### Table of substitution energy and distance to the site's neighbours for point defects in crystals that contain titanium

I calculated the substitution energy and distance to the site's neighbours of 12 point defects in crystals that contain titanium with MACE-MPA-0, using MACE, and the table lists the results.

```
crystal	crystal structure	defect	substitution energy (eV)	mean distance to neighbours (Å)
ZrHf2TiSi8	Pm	Ga-doped, cell of 24 atoms	0.28	2.72
Zr2HfTiO8	Pm	N-doped, cell of 24 atoms	5.10	1.99
Ti2CN	P4/mmm	Zr-doped, cell of 32 atoms	0.71	2.21
Ti4C3N	R-3m	B-doped, cell of 32 atoms	2.98	2.21
Ti	hcp	V-doped, cell of 36 atoms	0.53	2.87
TiNiSi	Pnma	Al-doped, cell of 24 atoms	1.36	2.55
TiSiO4	P2	Al-doped, cell of 36 atoms	2.00	1.76
TiSiC2	P6_3mc	P-doped, cell of 32 atoms	0.69	2.25
ZrTiNbN3	I4mm	V-doped, cell of 30 atoms	1.40	2.22
BaSrTi2O6	Pmm2	N-doped, cell of 30 atoms	4.75	2.00
TiO2	I4_1/amd	Pd-doped, cell of 30 atoms	8.91	2.03
TiNbAl6	P4/mmm	Zn-doped, cell of 32 atoms	0.62	2.81
```

On the whole, the distance to the site's neighbours is smaller where the substitution energy is higher. Pd-doped TiO2 has a higher substitution energy than Al-doped TiSiO4 (8.91 eV against 2.00 eV), yet its distance to the site's neighbours is larger: 2.03 Å against 1.76 Å. I compared the 4 crystals that contain oxygen with the remainder. Their mean distance to the site's neighbours is 1.94 Å, that of the others 2.48 Å. The distance to the site's neighbours ranges from 1.76 Å for Al-doped TiSiO4 to 2.87 Å for V-doped Ti.